Computed values of maximum gap near the Fermi level, maximum atomic spin moment and substitution energy for niobium-doped crystals

For 7 niobium-doped crystals, the maximum gap near the Fermi level, maximum atomic spin moment and substitution energy were calculated with PBEsol, using VASP, and the results are collected in the following table.

<table>
<tr><th>crystal</th><th>crystal structure</th><th>defect</th><th>max. gap near the Fermi level (eV)</th><th>max. spin moment of an atom (μB)</th><th>substitution energy (eV)</th></tr>
<tr><td>ZrHf3O8</td><td>Pmm2</td><td>Nb-doped, cell of 24 atoms</td><td>3.392</td><td>0.7</td><td>3.66</td></tr>
<tr><td>Zr3HfO8</td><td>Pmm2</td><td>Nb-doped, cell of 24 atoms</td><td>3.385</td><td>0.7</td><td>3.34</td></tr>
<tr><td>Zr3SiO8</td><td>Cmmm</td><td>Nb-doped, cell of 24 atoms</td><td>1.660</td><td>0.7</td><td>2.52</td></tr>
<tr><td>TiSi2O6</td><td>C2</td><td>Nb-doped, cell of 36 atoms</td><td>4.194</td><td>0.6</td><td>2.87</td></tr>
<tr><td>ZrO2</td><td>P2_1/c</td><td>Nb-doped, cell of 24 atoms</td><td>3.061</td><td>0.6</td><td>3.19</td></tr>
<tr><td>ZnSnP2</td><td>I-42d</td><td>Nb-doped, cell of 32 atoms</td><td>0.361</td><td>0.5</td><td>0.80</td></tr>
<tr><td>ZrHfTi2O8</td><td>P2</td><td>Nb-doped, cell of 24 atoms</td><td>2.948</td><td>0.3</td><td>1.86</td></tr>
</table>

The maximum gap near the Fermi level ranges from 0.361 eV for Nb-doped ZnSnP2 to 4.194 eV for Nb-doped TiSi2O6. As a rule, though not without exceptions, the maximum gap near the Fermi level is larger for those crystals whose substitution energy is higher. The trend does not hold for Nb-doped Zr3HfO8 and Nb-doped TiSi2O6: although Nb-doped Zr3HfO8 has the higher substitution energy of the two (3.34 eV against 2.87 eV), its maximum gap near the Fermi level of 3.385 eV is smaller than the 4.194 eV of Nb-doped TiSi2O6.

The defects are neutral, and their energies are given for atoms exchanged with the pure elements.